### Calculated longitudinal speed of sound and elastic constant C13 of crystals of space group I-4m2

In this example we computed the longitudinal speed of sound and elastic constant C13 of 10 crystals of space group I-4m2. Every calculation used MACE-MPA-0 and was run in MACE.

| crystal | longitudinal speed of sound (km/s) | C13 (GPa) |
|---|---|---|
| GaIn2Bi2P | 3.2 | 39 |
| GaIn2SbAs2 | 3.8 | 41 |
| GaIn2Sb2P | 3.9 | 41 |
| AlGa2Sb3 | 4.1 | 40 |
| In2BAsP2 | 4.3 | 68 |
| GaIn2As2P | 4.4 | 51 |
| GdYSi4 | 5.1 | 74 |
| ZrHfO4 | 5.8 | 120 |
| HfSiGeSnO8 | 6.8 | 137 |
| Si4SnC5 | 9.3 | 145 |

Next we compared the elastic constant C13 with the longitudinal speed of sound. Crystals with a higher elastic constant C13 mostly had a higher longitudinal speed of sound as well, though not in every case. The trend breaks for GaIn2SbAs2 and AlGa2Sb3. Although the elastic constant C13 of GaIn2SbAs2 is higher (41 GPa, compared with 40 GPa for AlGa2Sb3), the longitudinal speed of sound of GaIn2SbAs2 is lower (3.8 km/s, compared with 4.1 km/s).

We should add that not every crystal in this list is known to be makeable. Calculations like ours do not show this, and some of the crystals exist only on paper.